**Table of lattice parameter a and effective hole mass for crystals of space group Fm-3m that contain chlorine**

The table below lists the lattice parameter a and effective hole mass of 12 crystals of space group Fm-3m that contain chlorine, which we calculate with PBEsol in VASP 6.6.1.

| crystal | a (Å) | hole mass (mₑ) |
|---|---|---|
| K2ScAuCl6 | 10.2172 | 0.731 |
| LiTlCl3 | 10.8913 | 0.509 |
| Cs2AgAsCl6 | 10.2904 | 0.369 |
| K2YAuCl6 | 10.4947 | 0.744 |
| Cs2TlBiCl6 | 11.3005 | 0.180 |
| Rb2TlBiCl6 | 11.2686 | 0.174 |
| Rb2CuBiCl6 | 10.2934 | 0.429 |
| Rb2YCuCl6 | 10.1671 | 1.343 |
| Cs2SeCl6 | 10.2546 | 2.349 |
| Rb2NaSbCl6 | 10.6279 | 2.066 |
| CsTlCl3 | 11.0338 | 0.576 |
| K2TlBiCl6 | 11.2464 | 0.170 |

The table places Cs2TlBiCl6 at one end of the lattice parameter a range, with 11.3005 Å, and Rb2YCuCl6 at the other, with 10.1671 Å. The table shows a tendency for effective hole mass to fall where lattice parameter a rises. One departure is seen for Rb2NaSbCl6, whose lattice parameter a of 10.6279 Å is larger than the 10.2172 Å of K2ScAuCl6, while its effective hole mass of 2.066 mₑ is larger than the 0.731 mₑ of K2ScAuCl6. Going down a group in the series K2TlBiCl6 11.2464 Å, Rb2TlBiCl6 11.2686 Å, Cs2TlBiCl6 11.3005 Å, the lattice parameter a increases at every step.